The values in the table are computed ones: the defect formation energy and density of states near the Fermi level of 17 yttrium vacancies, from PBEsol runs in VASP.

| crystal | crystal structure | defect | defect formation energy (eV) | DOS within 0.4 eV of the Fermi level (states/eV per atom) |
|---|---|---|---|---|
| YTiGe | P4/nmm | Y vacancy, cell of 23 atoms | 3.65 | 1.1 |
| YTaW4 | F-43m | Y vacancy, cell of 23 atoms | 5.48 | 0.7 |
| YAu | CsCl type | Y vacancy, cell of 31 atoms | 0.41 | 0.7 |
| YIn3N4 | Pm-3m | Y vacancy, cell of 31 atoms | 9.61 | 0.6 |
| Y3Si2F | P-4m2 | Y vacancy (16-fold site), cell of 23 atoms | 2.46 | 0.6 |
| YRu2Si2 | I4/mmm | Y vacancy, cell of 24 atoms | 5.28 | 0.5 |
| YSi2 | P6/mmm | Y vacancy, cell of 23 atoms | 3.51 | 0.5 |
| LiYCu4 | F-43m | Y vacancy, cell of 23 atoms | 2.78 | 0.5 |
| Y2AlSi2 | Immm | Y vacancy, +1.5% biaxial strain in the (001) plane, cell of 34 atoms | 4.30 | 0.5 |
| YCuAs2 | P4/nmm | Y vacancy, cell of 31 atoms | 4.97 | 0.4 |
| YNi2B2C | I4/mmm | Y vacancy, cell of 29 atoms | 4.91 | 0.3 |
| YB2 | P6/mmm | Y vacancy, cell of 23 atoms | 5.09 | 0.3 |
| YNbSi4 | Amm2 | Y vacancy, cell of 29 atoms | 4.03 | 0.3 |
| YSb | rock salt | Y vacancy, cell of 31 atoms | 4.76 | 0.3 |
| Y2Sc3N5 | R-3m | Y vacancy, cell of 39 atoms | 8.81 | 0.3 |
| CaYPS | Pmmm | Y vacancy, −1.6% biaxial strain in the (100) plane, cell of 31 atoms | 7.23 | 0.2 |
| YC6 | P6_3/mmc | Y vacancy, cell of 41 atoms | 0.30 | 0.2 |

In the defect formation energy column the two ends are the Y vacancy in YIn3N4 and the Y vacancy in YC6: the Y vacancy in YIn3N4 has the highest defect formation energy with 9.61 eV, and the Y vacancy in YC6 the lowest defect formation energy with 0.30 eV. The density of states near the Fermi level does not follow the defect formation energy in any clear way across these crystals. All defects here carry no charge. Their energies are given for atoms exchanged with the pure elements.